### Band gap, volume per atom and density of crystals of space group Cm that contain arsenic, calculated values

I calculated the band gap, volume per atom and density of 10 crystals of space group Cm that contain arsenic with r2SCAN in GPAW. The results are in the table. The mean atomic mass is not an output of the calculations but is fixed by the formula.

| crystal | band gap (eV) | mean atomic mass (u) | volume per atom (Å³) | density (g/cm³) |
|---|---|---|---|---|
| TaNbAs2 | 0.000 | 106 | 17.49 | 10.05 |
| TaMoAs4 | 0.000 | 96 | 17.58 | 9.08 |
| TaNbMo2As8 | 0.000 | 89 | 17.57 | 8.39 |
| TaNb2AsP2 | 0.000 | 84 | 16.43 | 8.48 |
| Nb2AsP | 0.000 | 73 | 16.76 | 7.22 |
| Al2Ga3InAs6 | 1.006 | 69 | 23.77 | 4.82 |
| Ga4As3P | 1.240 | 67 | 22.28 | 4.98 |
| Al5GaAs6 | 1.807 | 55 | 22.94 | 3.95 |
| Al8As7P | 1.802 | 48 | 22.63 | 3.54 |
| Al8AsP7 | 1.830 | 32 | 20.87 | 2.52 |

In most cases, the crystal with the larger band gap has the lower mean atomic mass. Not every pair follows the tendency. Al5GaAs6 has a larger band gap than Al8As7P (1.807 eV against 1.802 eV), yet its mean atomic mass of 55 u is higher than the 48 u of Al8As7P. Of the crystals, 4 contain aluminium. Their mean band gap is 1.611 eV, that of the others 0.207 eV.